GPAW was used to calculate the Debye temperatures of 9 crystals that contain nitrogen with r2SCAN, and the results were entered in the table. The mean atomic mass came from the formula alone and needed no calculation.

| crystal | structure | mean atomic mass (u) | elastic Debye temperature (K) |
|---|---|---|---|
| BN | zinc blende | 12 | 1939.1 |
| AlN | NiAs type | 20 | 1121.9 |
| AlN | P6_3/mmc | 20 | 955.8 |
| AlN | wurtzite | 20 | 962.9 |
| AlN | rock salt | 20 | 1222.6 |
| ScN | rock salt | 29 | 915.9 |
| InN | rock salt | 64 | 508.0 |
| ScInN2 | P4/mmm | 47 | 632.5 |
| AlN | zinc blende | 20 | 959.4 |

The highest Debye temperature was calculated for BN, at 1939.1 K, and the lowest Debye temperature for InN, at 508.0 K. Crystals with a higher mean atomic mass tended to have a lower Debye temperature.